Calculated values of elastic constant C33 and Young's modulus for 18 crystals of space group I4/mmm follow. Method: PET-MAD-S 1.6. Program: UPET 0.3.1.

```json
[
  {"crystal": "Nb2V3C5", "C33 (GPa)": 564.00, "Young's modulus (GPa)": 374.39},
  {"crystal": "Hf4CN2", "C33 (GPa)": 373.47, "Young's modulus (GPa)": 351.66},
  {"crystal": "Ti4CN2", "C33 (GPa)": 382.32, "Young's modulus (GPa)": 338.84},
  {"crystal": "YSc2AlN4", "C33 (GPa)": 440.16, "Young's modulus (GPa)": 335.37},
  {"crystal": "Ti2MoCN2", "C33 (GPa)": 535.68, "Young's modulus (GPa)": 309.15},
  {"crystal": "Ta2Mo5", "C33 (GPa)": 313.29, "Young's modulus (GPa)": 243.12},
  {"crystal": "Rh2IrSn", "C33 (GPa)": 340.65, "Young's modulus (GPa)": 238.46},
  {"crystal": "Pd3Mo", "C33 (GPa)": 258.76, "Young's modulus (GPa)": 204.08},
  {"crystal": "NbMo2", "C33 (GPa)": 293.42, "Young's modulus (GPa)": 202.08},
  {"crystal": "Ti2N2O", "C33 (GPa)": 275.17, "Young's modulus (GPa)": 125.11},
  {"crystal": "Bi2TeO2", "C33 (GPa)": 95.17, "Young's modulus (GPa)": 88.97},
  {"crystal": "LaYSi", "C33 (GPa)": 118.59, "Young's modulus (GPa)": 73.21},
  {"crystal": "Sr2HfSe4", "C33 (GPa)": 99.03, "Young's modulus (GPa)": 66.28},
  {"crystal": "Li2GeN2", "C33 (GPa)": 157.82, "Young's modulus (GPa)": 44.17},
  {"crystal": "Al3In", "C33 (GPa)": 91.62, "Young's modulus (GPa)": 38.07},
  {"crystal": "Pb4CI4", "C33 (GPa)": 46.95, "Young's modulus (GPa)": 24.94},
  {"crystal": "Ca3Br4F2", "C33 (GPa)": 97.52, "Young's modulus (GPa)": 20.77},
  {"crystal": "PtBi2", "C33 (GPa)": 50.19, "Young's modulus (GPa)": 14.96}
]
```

Nb2V3C5 has the highest elastic constant C33 in the table (564.00 GPa), Pb4CI4 the lowest elastic constant C33 (46.95 GPa). Young's modulus and elastic constant C33 tend to rise together: a higher Young's modulus mostly means a higher elastic constant C33. The tendency fails for Hf4CN2 compared with Ti2MoCN2: Young's modulus 351.66 GPa against 309.15 GPa, yet elastic constant C33 373.47 GPa against 535.68 GPa, so its elastic constant C33 is lower despite its higher Young's modulus. Another exception concerns Bi2TeO2, whose Young's modulus of 88.97 GPa is higher than the 44.17 GPa of Li2GeN2, but whose elastic constant C33 of 95.17 GPa is lower than the 157.82 GPa of Li2GeN2.